Calculated density, transverse speed of sound and longitudinal speed of sound of crystals of space group I-4 that contain sulfur

The table lists the density, transverse speed of sound and longitudinal speed of sound of 10 crystals of space group I-4 that contain sulfur, calculated with PBEsol in VASP.

<table>
<tr><th>crystal</th><th>density (g/cm³)</th><th>transverse speed of sound (km/s)</th><th>longitudinal speed of sound (km/s)</th></tr>
<tr><td>HfSnS4</td><td>4.255</td><td>1.262</td><td>2.181</td></tr>
<tr><td>In2CdS4</td><td>4.424</td><td>1.907</td><td>3.414</td></tr>
<tr><td>GaAsS4</td><td>3.258</td><td>2.058</td><td>3.450</td></tr>
<tr><td>ZnIn2S4</td><td>4.292</td><td>2.162</td><td>3.835</td></tr>
<tr><td>AlGaCdS4</td><td>3.625</td><td>2.507</td><td>4.452</td></tr>
<tr><td>GeCS4</td><td>3.094</td><td>2.848</td><td>4.706</td></tr>
<tr><td>Al2CdS4</td><td>3.163</td><td>2.653</td><td>4.724</td></tr>
<tr><td>Li2ZnSiS4</td><td>2.566</td><td>2.866</td><td>5.444</td></tr>
<tr><td>LiSiBS4</td><td>2.297</td><td>3.298</td><td>5.962</td></tr>
<tr><td>ZnBeGaCuS4</td><td>4.014</td><td>3.248</td><td>5.996</td></tr>
</table>

A higher density generally goes with a lower transverse speed of sound. An exception is ZnBeGaCuS4. With a higher density than Al2CdS4 (4.014 g/cm³ and 3.163 g/cm³), it has the higher transverse speed of sound (3.248 km/s and 2.653 km/s). The density hardly separates HfSnS4 (4.255 g/cm³) from ZnIn2S4 (4.292 g/cm³). Their transverse speeds of sound, 1.262 km/s and 2.162 km/s, differ distinctly. Of all entries, In2CdS4 has the highest density, at 4.424 g/cm³. LiSiBS4 has the lowest, at 2.297 g/cm³.